Calculated values (revPBE+D3(BJ), Quantum ESPRESSO 7.5) of the band gaps are tabulated for 11 crystals that contain selenium. Relaxation of the structures had been done with PBE+D3(BJ) in advance. Mean atomic masses are taken from the formulas, not from the calculations. Band gaps calculated with revPBE+D3(BJ) are usually smaller than measured ones.

| crystal | mean atomic mass (u) | band gap (eV) |
|---|---|---|
| Bi2Sb2Se3S3 (Pm) | 99.5 | 0.294 |
| MgPbSeS (P3m1) | 85.6 | 0.415 |
| GaIn3Se2S2 (P3m1) | 79.5 | 0.757 |
| SeS2 (C2) | 47.7 | 1.413 |
| Bi2Sb2Te3Se3 (Pm) | 128.1 | 0.227 |
| In4Se3S (P3m1) | 91.0 | 0.455 |
| Al4Se3S (P3m1) | 47.1 | 1.289 |
| Bi2Se3 (Immm) | 131.0 | 0.000 |
| Sn4TeSe3S4 (P3m1) | 80.6 | 0.000 |
| Ga4Se3S (P3m1) | 68.5 | 1.016 |
| Ga4TeSe2S (P3m1) | 74.6 | 0.680 |

A higher mean atomic mass tends to go with a smaller band gap, though not in every case. Bi2Sb2Se3S3 and Sn4TeSe3S4 run against this. Bi2Sb2Se3S3 has the higher mean atomic mass (99.5 u against 80.6 u), but its band gap, 0.294 eV, is larger than the 0.000 eV of Sn4TeSe3S4.

The band gap falls step by step along Al4Se3S 1.289 eV, Ga4Se3S 1.016 eV, In4Se3S 0.455 eV, where only one element changes, down its group. The 3 crystals that contain bismuth have a mean band gap of 0.174 eV, the others one of 0.753 eV. A clear difference in the band gap (0.757 eV against 0.000 eV) is found between GaIn3Se2S2 and Sn4TeSe3S4, despite almost equal mean atomic masses (79.5 u against 80.6 u).